### Point defects in crystals that contain cadmium: distance to the site's neighbours, density of states near the Fermi level and change in volume per atom

The table gives calculated values of the distance to the site's neighbours, density of states near the Fermi level and change in volume per atom for 7 point defects in crystals that contain cadmium. The calculations were done in VASP 6.6.1 with LDA.

| crystal | crystal structure | defect | mean distance to neighbours (Å) | DOS within 0.4 eV of the Fermi level (states/eV per atom) | change in volume (%) |
|---|---|---|---|---|---|
| ZnCdPF | P-6m2 | Ge-doped, cell of 32 atoms | 2.46 | 0.136 | 1.1 |
| CdGeBi2 | P-4m2 | 6.25% Sn | 2.97 | 0.446 | -0.6 |
| LiCd | Fd-3m | Ga-doped, cell of 32 atoms | 2.79 | 0.304 | 0.2 |
| Li4Mg3Cd | R-3m | 8.33% Au | 2.95 | 0.358 | -2.0 |
| MgSc4Al2Cd | R-3m | In-doped, cell of 32 atoms | 2.95 | 0.683 | -0.1 |
| Zr4CdSnC2 | P-6m2 | Bi-doped, cell of 32 atoms | 3.20 | 0.488 | 0.4 |
| CdCoSb2S2 | Pm | Se-doped, cell of 24 atoms | 2.58 | 0.364 | 1.1 |

- The highest density of states near the Fermi level is found for In-doped MgSc4Al2Cd and the lowest for Ge-doped ZnCdPF, with values of 0.683 states/eV per atom and 0.136 states/eV per atom.
- When the crystals are compared, those with a larger distance to the site's neighbours usually also show a higher density of states near the Fermi level, though there may be exceptions.
- CdGeBi2 with 6.25% Sn departs from this tendency: its distance to the site's neighbours is larger than that of In-doped MgSc4Al2Cd (2.97 Å against 2.95 Å), yet its density of states near the Fermi level is lower (0.446 states/eV per atom against 0.683 states/eV per atom).
- Although the distance to the site's neighbours of CdGeBi2 with 6.25% Sn (2.97 Å) is almost equal to that of In-doped MgSc4Al2Cd (2.95 Å), the density of states near the Fermi level differs clearly: 0.446 states/eV per atom against 0.683 states/eV per atom.